# Computed longitudinal speed of sound, formation energy and shear modulus, crystals of three elements

This table gives calculated longitudinal speed of sound, formation energy and shear modulus of 11 crystals of three elements. The calculations were done with PET-OMat-S in UPET 0.3.1. Unlike the other values, the mean atomic mass comes directly from the formula.

| crystal | structure | longitudinal speed of sound (km/s) | formation energy (eV/atom) | mean atomic mass (u) | shear modulus (GPa) |
|---|---|---|---|---|---|
| CaY2Se4 | P2/m | 4.13 | −1.93 | 76.3 | 26.11 |
| ZrWN2 | Pmm2 | 6.91 | −0.94 | 75.8 | 177.84 |
| TaNbC | P-3m1 | 5.59 | −0.57 | 95.3 | 97.51 |
| KAsS2 | R-3m | 5.17 | −0.54 | 44.5 | 28.62 |
| In2SeS2 | C2 | 4.19 | −0.50 | 74.5 | 19.07 |
| Hg3Te2Se | Imm2 | 2.75 | −0.17 | 156.0 | 14.58 |
| Nb2CoNi | Pmmm | 5.23 | −0.09 | 75.9 | 39.24 |
| FeRu2Sn3 | Imma | 4.90 | −0.07 | 102.4 | 62.93 |
| ZrSi2C3 | I-4m2 | 7.90 | −0.05 | 30.6 | 60.14 |
| Pt4GeSe5 | R-3m | 3.66 | −0.05 | 124.8 | 29.29 |
| Zr2V3Zn | R-3m | 4.82 | −0.03 | 66.8 | 29.37 |

ZrSi2C3 and Hg3Te2Se mark the two ends of the range in longitudinal speed of sound, with 7.90 km/s and 2.75 km/s. For most crystals, the higher the shear modulus, the higher the longitudinal speed of sound. TaNbC and ZrSi2C3 go against this. TaNbC has the higher shear modulus (97.51 GPa against 60.14 GPa), yet its longitudinal speed of sound, 5.59 km/s, is lower than that of ZrSi2C3, 7.90 km/s. The tendency likewise fails for FeRu2Sn3 and Nb2CoNi. With 62.93 GPa against 39.24 GPa, FeRu2Sn3 has the higher shear modulus, while its longitudinal speed of sound (4.90 km/s) is lower than that of Nb2CoNi (5.23 km/s). Averaged over the 4 crystals that contain selenium, the longitudinal speed of sound is 3.68 km/s. For the remaining crystals it is 5.79 km/s.